Point defects in crystals that contain nitrogen: outward shift of the neighbours, defect formation energy and maximum shift of a host atom

Listed below are 12 point defects in crystals that contain nitrogen with their outward shift of the neighbours, defect formation energy and maximum shift of a host atom, as calculated with PET-MAD-S 1.6 in UPET.

```
crystal	crystal structure	defect	mean outward shift of neighbours (Å)	defect formation energy (eV)	max. shift of a host atom (Å)
TaNb2N3	P-6m2	N vacancy (next to 6 Nb), cell of 23 atoms	0.00	3.437	0.024
HfTi3N4	Pmmm	N vacancy (site 2 of 3), cell of 31 atoms	0.01	2.927	0.027
Ti7NbN8	C2/m	N vacancy (site 3 of 4), cell of 31 atoms	0.03	2.288	0.044
TiNbCN	R3m	Nb-on-Ti antisite, cell of 28 atoms	0.03	1.159	0.044
Zr4CN	Cmmm	C vacancy, cell of 23 atoms	0.04	2.772	0.050
HfTiN2	P4/mmm	Ti-on-Hf antisite, cell of 32 atoms	-0.02	-0.212	0.067
WMoN2	P-6m2	N vacancy (next to 6 Mo), cell of 31 atoms	-0.09	1.096	0.089
Y2Sc2InN5	Cm	In-on-Sc antisite (site 2 of 2), cell of 30 atoms	0.06	4.289	0.105
NbMoCN	P3m1	Mo vacancy, cell of 35 atoms	0.09	1.564	0.112
InN	rock salt	In vacancy, cell of 31 atoms	0.15	4.694	0.154
HfNbCN	R3m	Hf vacancy, cell of 27 atoms	0.06	4.313	0.164
B2PN	R3m	N-on-P antisite, cell of 52 atoms	-0.23	-1.903	0.251
```

The outward shift of the neighbours ranged from -0.23 Å for the N-on-P antisite in B2PN to 0.15 Å for the In vacancy in InN. The table showed a tendency for crystals of larger outward shift of the neighbours to have a higher defect formation energy. The tendency did not hold for the Mo vacancy in NbMoCN and the N vacancy in TaNb2N3. With a larger outward shift of the neighbours (0.09 Å against 0.00 Å), the Mo vacancy in NbMoCN nevertheless had the lower defect formation energy of the two (1.564 eV against 3.437 eV).